Films with (001) faces, surface energy and minimum direct gap

The table holds the surface energy and minimum direct gap of 19 films with (001) faces. All values are my own calculations with r2SCAN, run in the unnamed plane-wave code.

| crystal | crystal structure | film | surface energy (J/m²) | minimum direct gap (eV) |
|---|---|---|---|---|
| HfO2(001) | rutile | 4.8 Å | 2.52 | 3.07 |
| GeO2(001) | P4_12_12 | 10.8 Å | 1.68 | 2.82 |
| NbGaO4(001) | P2/c | 7.4 Å | 1.48 | 3.08 |
| GaBiO3(001) | Pcca | 14.9 Å | 1.42 | 2.29 |
| ZnGeO3(001) | Pnma | 7.5 Å | 1.38 | 2.02 |
| Th2CeO6(001) | Immm | 17.5 Å | 1.38 | 1.96 |
| SrHfO3(001) | Pnma | 5.7 Å | 1.32 | 3.72 |
| Al2O3(001) | C2/m | 5.5 Å | 1.16 | 3.86 |
| Zr3HfO8(001) | Immm | 6.9 Å | 0.89 | 4.29 |
| Li4HN(001) | I4_1/a | 9.8 Å | 0.88 | 1.44 |
| TiO2(001) | Pnma | 18.1 Å | 0.85 | 3.20 |
| LaYO3(001) | C2/m | 17.2 Å | 0.84 | 4.07 |
| MgH2(001) | rutile | 18.0 Å | 0.81 | 4.71 |
| Sr5TeSe4(001) | I4/m | 9.4 Å | 0.38 | 2.66 |
| CdSb(001) | Pbca | 8.7 Å | 0.32 | 1.02 |
| PbS(001) | rock salt | 14.8 Å | 0.25 | 1.08 |
| RbF(001) | rock salt | 23.0 Å | 0.19 | 5.76 |
| InCl(001) | Cmcm | 6.8 Å | 0.16 | 2.42 |
| RbCl(001) | rock salt | 13.4 Å | 0.13 | 5.48 |

Knowing the surface energy of a crystal in this table tells me little about its minimum direct gap. The surface energy ranges from 0.13 J/m² for RbCl(001) to 2.52 J/m² for HfO2(001). The surface energy hardly differs between Zr3HfO8(001) (0.89 J/m²) and Li4HN(001) (0.88 J/m²), while the minimum direct gap does, 4.29 eV against 1.44 eV.